This section reports the volume per atom and net spin moment per atom of 7 crystals of space group P6/mmm. The values were calculated with VASP, using PBEsol.

\begin{tabular}{lrr}
\hline
crystal & volume per atom (Å³) & net moment per atom (μB) \\
\hline
Ni & 10.58 & 0.6 \\
YNi5 & 13.02 & 0.2 \\
GdRh5 & 16.43 & 1.2 \\
CaLi9Co2 & 17.19 & 0.2 \\
FeSi & 12.62 & 0.5 \\
NbFe6Pb6 & 17.78 & 1.1 \\
PrZn3Si2 & 16.93 & 0.4 \\
\hline
\end{tabular}

Of the crystals listed, NbFe6Pb6 has the largest volume per atom, 17.78 Å³, and Ni has the smallest volume per atom, 10.58 Å³. Within this set, the net spin moment per atom cannot be inferred from the volume per atom in any clear way.